I've put the densities of states near the Fermi level of 6 crystals of space group P4mm into the table below. The figures come from AM05 calculations run in Quantum ESPRESSO. I should mention that the crystal structures were relaxed beforehand with r2SCAN, not with the method used here. Just to be clear, the mean atomic masses are not computed results but are simply derived from the formulae.

\begin{tabular}{lrr}
\hline
crystal & mean atomic mass (u) & DOS within 0.2 eV of the Fermi level (states/eV per atom) \\
\hline
GaInSbP & 84 & 0.355 \\
NaGaTeSe & 75 & 0.368 \\
GaInSbAs & 95 & 0.370 \\
GaAuTeSe & 118 & 0.461 \\
AlCoCuW & 83 & 0.559 \\
TiTaNb2Cu4 & 84 & 0.771 \\
\hline
\end{tabular}

The density of states near the Fermi level does not follow the mean atomic mass in any clear way in this set.